Effective electron mass and effective hole mass of crystals that contain indium

This table holds calculated values of the effective electron mass and effective hole mass for 11 crystals that contain indium. All calculations used PBE and were run in SIESTA. The geometries used here come from an earlier relaxation with PBEsol.

```
crystal         structure  electron mass (mₑ)  hole mass (mₑ)
AlGa2InO6              Cm                0.26            2.87
Sc2AlGa4InO12          P1                0.32            5.14
Sc5InN6              C2/m                0.31            0.48
CsInO2           P6_3/mmc                0.29            0.86
Sc3Al2InN6           P3m1                0.41            0.54
Y2Al2InN5             R3m                0.37            0.63
ScAl4Ga2InO12          P1                0.34            4.41
Sr3TaIn3Si2O14       P321                0.47            3.48
ScAl2InO6              R3                0.42            2.09
YAl2Ga4InN8            Pm                0.19            0.87
In2S3                R-3c                0.08            0.69
```

The effective electron mass ranges from 0.08 mₑ for In2S3 to 0.47 mₑ for Sr3TaIn3Si2O14. In this table, the effective hole mass and the effective electron mass show no clear relation.